Elemental crystals and their density and bulk modulus

Each row is one of 17 elemental crystals. The columns give the density and bulk modulus. These are calculated values (PW91, VASP).

| crystal | structure | density (g/cm³) | bulk modulus (GPa) |
|---|---|---|---|
| Pt | fcc | 20.5 | 246.21 |
| Al | fcc | 2.7 | 74.90 |
| Pd | fcc | 11.5 | 169.29 |
| V | bcc | 6.3 | 185.15 |
| Si | R-3 | 2.6 | 80.52 |
| Rh | fcc | 12.1 | 255.83 |
| Nb | bcc | 8.5 | 168.80 |
| Ba | bcc | 3.6 | 9.03 |
| Si | diamond | 2.3 | 88.95 |
| Ru | fcc | 12.1 | 306.57 |
| Cu | fcc | 8.8 | 138.57 |
| Ge | P6_3/mmc | 5.0 | 59.06 |
| Ge | diamond | 5.0 | 59.43 |
| Ni | fcc | 9.0 | 196.00 |
| Ir | fcc | 21.8 | 344.99 |
| Mo | bcc | 10.1 | 259.78 |
| Ge | P4_32_12 | 5.5 | 51.74 |

Ir has the highest density in the table, with 21.8 g/cm³. Si (diamond) has the lowest density, with 2.3 g/cm³. Compare the density and bulk modulus columns. Mostly, where the density is higher, the bulk modulus is higher too. Compare Ge (P4_32_12) (density 5.5 g/cm³, bulk modulus 51.74 GPa) with Si (diamond) (density 2.3 g/cm³, bulk modulus 88.95 GPa). Ge (P4_32_12) has the higher density, yet the lower bulk modulus.